## Point defects in crystals that contain antimony, computed outward shift of the neighbours, maximum shift of a host atom and defect formation energy

The table lists the outward shift of the neighbours, maximum shift of a host atom and defect formation energy of 16 point defects in crystals that contain antimony, calculated with PBE+D3(BJ) in VASP.

| crystal | crystal structure | defect | mean outward shift of neighbours (Å) | max. shift of a host atom (Å) | defect formation energy (eV) |
|---|---|---|---|---|---|
| Sb4Te3Se3 | C2/m | Te vacancy (6-fold site), cell of 29 atoms | −0.20 | 0.29 | 1.6 |
| Sb2Te2Se | R3m | Sb-on-Te antisite (3-fold site), cell of 35 atoms | −0.14 | 0.16 | 0.5 |
| BiSbS3 | Cm | S vacancy (next to 2 Sb), cell of 29 atoms | −0.12 | 0.14 | 1.6 |
| Sb6Te8Se | Cm | Te vacancy (site 4 of 5), cell of 29 atoms | −0.12 | 0.27 | 1.6 |
| Sb2SeSI2 | Pmn2_1 | Sb-on-I antisite (site 2 of 2), cell of 24 atoms | −0.09 | 0.50 | 2.4 |
| SbOF | Pnma | O vacancy, cell of 23 atoms | −0.08 | 0.37 | 4.0 |
| Sb2TeSeS | R3m | Se-on-Sb antisite (6-fold site), cell of 35 atoms | −0.08 | 0.13 | 1.6 |
| Bi2Sb2Te3Se3 | C2/m | Bi-on-Te antisite (3-fold site), cell of 30 atoms | −0.07 | 0.11 | 0.6 |
| BiSbSe2 | P3m1 | Se-on-Bi antisite (site 2 of 3), cell of 36 atoms | −0.07 | 0.26 | 1.8 |
| BiSb5Te5S4 | Cm | Sb vacancy (site 3 of 5), cell of 29 atoms | −0.06 | 0.53 | 1.7 |
| Bi5SbTe9 | Cm | Bi-on-Te antisite (site 3 of 6), cell of 30 atoms | −0.06 | 0.08 | 0.7 |
| Sb2TeSe2 | R-3m | Sb-on-Se antisite, cell of 35 atoms | −0.04 | 0.10 | 0.8 |
| Bi5SbTe8Se | Cm | Te-on-Bi antisite (site 4 of 5), cell of 30 atoms | −0.01 | 0.12 | 1.0 |
| AgSbBr4 | P2/m | Ag vacancy, cell of 23 atoms | 0.00 | 0.18 | 0.6 |
| BiSbTe3 | R-3m | Te-on-Sb antisite, cell of 30 atoms | 0.03 | 0.11 | 0.8 |
| Sb2Te2O | C2/m | O vacancy, cell of 29 atoms | 0.05 | 0.17 | 3.2 |

For the O vacancy in SbOF the defect formation energy is 4.0 eV, the highest defect formation energy listed. For the Sb-on-Te antisite in Sb2Te2Se it is 0.5 eV, the lowest defect formation energy listed. A larger maximum shift of a host atom mostly goes with a higher defect formation energy in this table. The Sb-on-Te antisite in Sb2Te2Se runs against this: its maximum shift of a host atom is larger than that of the Sb-on-Se antisite in Sb2TeSe2 (0.16 Å against 0.10 Å), yet its defect formation energy is lower (0.5 eV against 0.8 eV). The same holds for the Ag vacancy in AgSbBr4 against the Te-on-Bi antisite in Bi5SbTe8Se: maximum shift of a host atom 0.18 Å against 0.12 Å, hence larger for the Ag vacancy in AgSbBr4, while the defect formation energy of the Ag vacancy in AgSbBr4 (0.6 eV) is lower than the 1.0 eV of the Te-on-Bi antisite in Bi5SbTe8Se. The defects considered are neutral, and atoms are exchanged with the pure elements.